**Table of volume per atom, formation energy and density of states near the Fermi level for crystals of three elements**

Calculations with PBEsol in GPAW gave the volume per atom, formation energy and density of states near the Fermi level of 8 crystals of three elements. The table shows the results. Unlike the other columns, the mean atomic mass is not computed. It is fixed by the formula.

```
crystal            mean atomic mass (u)  volume per atom (Å³)  formation energy (eV/atom)  DOS within 0.2 eV of the Fermi level (states/eV per atom)
Nb2VC3 (P-3m1)                     45.5                 10.28                      −0.563                                                      0.421
ScWC2 (P6_3/mmc)                   63.2                 10.86                      −0.468                                                      0.667
Ni2RuSi6 (I4/mmm)                  43.0                 13.64                      −0.440                                                      0.279
AlTlCu (Fmmm)                      98.3                 18.96                       0.125                                                      0.369
MnHg2Ge2 (Fmmm)                   120.3                 19.27                       0.056                                                      0.390
RbFe2As2 (I4/mmm)                  69.4                 19.87                      −0.291                                                      0.811
Ag3Hg3Sn2 (Pmm2)                  145.3                 21.11                       0.042                                                      0.332
SiGe2Sn (Fmm2)                     73.0                 26.28                       0.150                                                      0.059
```

In this table, the volume per atom of SiGe2Sn is the largest, at 26.28 Å³. That of Nb2VC3 is the smallest, at 10.28 Å³. The volume per atom tends to follow the formation energy. When the formation energy is higher, the volume per atom is mostly larger. An exception is AlTlCu. Its formation energy of 0.125 eV/atom is higher than the −0.291 eV/atom of RbFe2As2. Its volume per atom of 18.96 Å³ is smaller than the 19.87 Å³ of RbFe2As2.